### Volume per atom and net spin moment per atom of crystals that contain hafnium

We calculated the volume per atom and net spin moment per atom of 10 crystals that contain hafnium. The method was PBE. The calculations ran in VASP 6.6.1. Note the difference between the columns. The mean atomic mass follows from the formula, not from the calculations.

| crystal | structure | volume per atom (Å³) | mean atomic mass (u) | net moment per atom (μB) |
|---|---|---|---|---|
| HfCo2Pt2 | I4/mmm | 15.79 | 137.30 | 0.669 |
| HfV2Ni9 | R-3m | 11.76 | 67.38 | 0.074 |
| HfVCo7 | Cmme | 12.10 | 71.33 | 0.785 |
| Hf9V3WAs | P6_3/mmc | 19.74 | 144.14 | 0.000 |
| Sr3HfMn2O9 | P4/mmm | 12.40 | 46.35 | 0.402 |
| Zr6Hf3NiW4 | P6_3/mmc | 20.21 | 134.06 | 0.000 |
| Hf4Cr2BN | P-3m1 | 15.80 | 105.35 | 0.543 |
| HfTiFe4 | P-3m1 | 13.47 | 74.96 | 0.948 |
| Hf2Ni21C6 | Fm-3m | 9.89 | 57.30 | 0.000 |
| HfTaMn4 | P6_3/mmc | 13.50 | 96.53 | 0.004 |

For these crystals, knowing the volume per atom does not help to guess the net spin moment per atom. Compare HfTiFe4 with HfTaMn4. The volume per atom is almost equal, 13.47 Å³ against 13.50 Å³. The net spin moment per atom is not, 0.948 μB against 0.004 μB.